r2SCAN calculations with the unnamed code were performed for 8 point defects in crystals that contain titanium, and the resulting maximum gap near the Fermi level and distance to the site's neighbours are given in the table.

```
crystal     crystal structure                      defect  max. gap near the Fermi level (eV)  mean distance to neighbours (Å)
Y2Ti2O7                 Fd-3m   P-doped, cell of 44 atoms                               1.087                            2.397
BaTiO3                   Amm2                    8.33% Zr                               2.686                            2.099
ZrTiPb2O6                P4mm  In-doped, cell of 30 atoms                               0.876                            2.288
ZrTi2Pb3O9               Cmm2  Ta-doped, cell of 30 atoms                               2.799                            1.860
Zr3TiO8                 P-43m                     6.25% N                               3.121                            1.880
TiO2                     Pnma  Se-doped, cell of 24 atoms                               1.697                            2.461
Ti2Pt2SiGe              P-4m2  Cu-doped, cell of 48 atoms                               1.081                            2.503
ZrTi3O8                  C222   S-doped, cell of 36 atoms                               2.331                            2.380
```

In most cases, the maximum gap near the Fermi level is smaller where the distance to the site's neighbours is larger. This tendency is not followed by Se-doped TiO2 and In-doped ZrTiPb2O6. Although the distance to the site's neighbours of Se-doped TiO2 is larger (2.461 Å against 2.288 Å), its maximum gap near the Fermi level of 1.697 eV is larger than the 0.876 eV of In-doped ZrTiPb2O6. The upper end of the maximum gap near the Fermi level range is occupied by Zr3TiO8 with 6.25% N (3.121 eV) and the lower end by In-doped ZrTiPb2O6 (0.876 eV).